## Volume per atom and band gap of crystals that contain oxygen

The table below has 11 crystals that contain oxygen in it. The columns are volume per atom and band gap. None of it is measured. It all comes from LDA runs in VASP.

| crystal | volume per atom (Å³) | band gap (eV) |
|---|---|---|
| Ba2HfReO6 (P4/mmm) | 13.3 | 0.0 |
| LuTaO4 (P-4m2) | 10.6 | 2.3 |
| BiFeO3 (cubic perovskite) | 10.7 | 0.0 |
| ZnSnO3 (C2/m) | 11.9 | 0.9 |
| La2O3 (P-3m1) | 15.6 | 3.7 |
| CrWO6 (P4mm) | 12.7 | 0.0 |
| SrHfAl2O6 (R32) | 9.9 | 3.8 |
| InHO2 (Pnnm) | 9.6 | 2.1 |
| InPb2PO6 (P4/mmm) | 12.1 | 0.4 |
| Ba2LiLaTi4O12 (I4/mmm) | 11.7 | 1.8 |
| Ba3CaO8 (R-3) | 16.2 | 2.5 |

The band gap doesn't tell you much about the volume per atom here. They aren't related in any clear way. We cannot tell from these calculations whether each crystal can actually be made. Some exist only on paper.